# Crystals of space group P3m1: density of states near the Fermi level and volume per atom

Here are the density of states near the Fermi level and volume per atom of 8 crystals of space group P3m1, as obtained from PBEsol calculations with VASP 6.6.1. The mean atomic mass follows from the formula alone and was not computed.

\begin{tabular}{lrrr}
\hline
crystal & DOS within 0.2 eV of the Fermi level (states/eV per atom) & volume per atom (Å³) & mean atomic mass (u) \\
\hline
CdSnTeSe & 0.06 & 32.718 & 109.4 \\
AlIn3Sb3P & 0.05 & 30.849 & 96.0 \\
In4Sb3N & 0.22 & 29.460 & 104.8 \\
AlWPC & 0.54 & 14.995 & 63.5 \\
Zn3CS & 0.08 & 13.794 & 48.0 \\
Ir3Ru4Re & 0.76 & 13.759 & 145.9 \\
NbMoSi3C5 & 0.37 & 11.451 & 33.3 \\
TaNbVC3 & 0.41 & 10.274 & 60.1 \\
\hline
\end{tabular}

The volume per atom and the density of states near the Fermi level tend to move in opposite directions in this table. Compare AlWPC with NbMoSi3C5: at 14.995 Å³ against 11.451 Å³, the volume per atom of AlWPC is larger, while its density of states near the Fermi level of 0.54 states/eV per atom is higher than the 0.37 states/eV per atom of NbMoSi3C5.

TaNbVC3 sits at the low end with a volume per atom of 10.274 Å³, and CdSnTeSe at the high end with 32.718 Å³. Of these crystals, 4 contain carbon. Their mean volume per atom is 12.628 Å³, while the others have a mean of 26.697 Å³.